### Density of states near the Fermi level and Fermi velocity in crystals of three elements, calculated values

Below are 12 crystals of three elements. The columns give their density of states near the Fermi level and Fermi velocity. These values come from RPBE calculations in Quantum ESPRESSO 7.5. A separate relaxation with PBE gave the crystal structures. The mean atomic mass does not come from the calculations. The formula fixes it.

| crystal | DOS within 0.2 eV of the Fermi level (states/eV per atom) | mean Fermi velocity (×10⁵ m/s) | mean atomic mass (u) |
|---|---|---|---|
| Hf2NiRu (P4/mmm) | 0.725 | 4.00 | 129 |
| LaInAg2 (Heusler) | 0.401 | 6.21 | 117 |
| VNiPt (Imm2) | 0.840 | 3.46 | 102 |
| ZnIn2Ag (Heusler) | 0.405 | 13.85 | 101 |
| AlCu2Pt (Cmmm) | 0.381 | 6.53 | 87 |
| CuSbSe2 (R3m) | 0.382 | 3.27 | 86 |
| ZnCu2Ag (Heusler) | 0.297 | 12.19 | 75 |
| NiCuRu (I4mm) | 1.284 | 2.72 | 74 |
| HfNbC2 (P4/mmm) | 0.301 | 6.99 | 74 |
| LiZn2Ru (Heusler) | 0.436 | 5.33 | 60 |
| Mg2ZnAg (Heusler) | 0.283 | 12.44 | 55 |
| Mn2NCl (P3m1) | 0.751 | 1.84 | 40 |

Crystals with a higher density of states near the Fermi level mostly have a lower Fermi velocity. This is a tendency, not a strict rule. Compare ZnIn2Ag with AlCu2Pt. The density of states near the Fermi level is higher for ZnIn2Ag, at 0.405 states/eV per atom against 0.381 states/eV per atom. The Fermi velocity of ZnIn2Ag, 13.85 ×10⁵ m/s, is nevertheless higher than that of AlCu2Pt, 6.53 ×10⁵ m/s. Compare also LiZn2Ru with CuSbSe2. The density of states near the Fermi level is higher for LiZn2Ru, at 0.436 states/eV per atom against 0.382 states/eV per atom. The Fermi velocity does not follow. For LiZn2Ru it is 5.33 ×10⁵ m/s, and for CuSbSe2 it is 3.27 ×10⁵ m/s, so it is higher for LiZn2Ru.